## Overview of minimum optical phonon frequency, mean nearest-neighbour distance and maximum zone-centre phonon frequency without LO shift in crystals that contain silicon

The table lists the minimum optical phonon frequency, mean nearest-neighbour distance and maximum zone-centre phonon frequency without LO shift of 9 crystals that contain silicon, calculated with GFN1-xTB in tblite.

| crystal | min. optical phonon at Γ (cm⁻¹) | mean nearest-neighbour distance (Å) | max. phonon at Γ, no LO shift (cm⁻¹) |
|---|---|---|---|
| SiSn3 (P3m1) | 18.51 | 2.658 | 336.3 |
| TaSi4C5 (Cm) | 54.92 | 1.941 | 791.1 |
| Si5Ge6Sn (Cm) | 42.02 | 2.463 | 341.8 |
| Si5GeSn2 (Cmm2) | 50.92 | 2.451 | 466.9 |
| Si4Ge3C3 (Imm2) | -811.33 | 2.122 | 628.3 |
| Si4Ge3SnC2 (Cm) | 30.68 | 2.103 | 670.5 |
| Si7Sn3 (Imm2) | 20.79 | 2.442 | 478.9 |
| Si4Ge5Sn (I-4) | 72.38 | 2.471 | 341.1 |
| SiC (P6_3/mmc) | 43.34 | 1.834 | 889.3 |

Without exception, a higher rank in maximum zone-centre phonon frequency without LO shift corresponds to a lower rank in mean nearest-neighbour distance. The largest and smallest values of mean nearest-neighbour distance are found for SiSn3 (2.658 Å) and SiC (1.834 Å) respectively.

The table reports imaginary phonon frequencies as negative values. A structure with one or more of these is not stable in this form.